Density, formation energy and volume per atom for a set of crystals of space group Pn-3m

Calculations with PBEsol, carried out in VASP, provide the density, formation energy and volume per atom of the 11 crystals of space group Pn-3m listed in the table below.

```
crystal   density (g/cm³)  formation energy (eV/atom)  volume per atom (Å³)
Sn3Bi2                6.9                       0.227                 37.38
Hg3Bi2               10.1                       0.229                 33.44
Cd3Bi2                7.7                       0.222                 32.71
Cd3Sb2                6.4                       0.150                 30.15
Cd3As2                6.3                       0.118                 25.48
Eu2Cl3F               4.9                      -2.646                 24.19
Cd3P2                 5.7                       0.161                 23.24
Ba2ClF3               4.4                      -3.431                 22.98
K3LiO2                2.3                      -1.052                 18.95
Ru2Si3Ge              6.5                      -0.207                 15.36
LiCu3O2               6.1                      -0.375                 10.39
```

A tendency can be observed for the density to be higher in crystals whose formation energy is higher, though not without exceptions. The tendency does not hold for Cd3P2 and Ru2Si3Ge. The formation energy is 0.161 eV/atom for Cd3P2 and -0.207 eV/atom for Ru2Si3Ge, but the density of Cd3P2, 5.7 g/cm³, is lower than the 6.5 g/cm³ of Ru2Si3Ge. The highest density in the table belongs to Hg3Bi2, at 10.1 g/cm³, while the lowest is that of K3LiO2, at 2.3 g/cm³. In the sequence Cd3P2 5.7 g/cm³, Cd3As2 6.3 g/cm³, Cd3Sb2 6.4 g/cm³, Cd3Bi2 7.7 g/cm³, where only one element changes down a group, each step brings a rise in the density.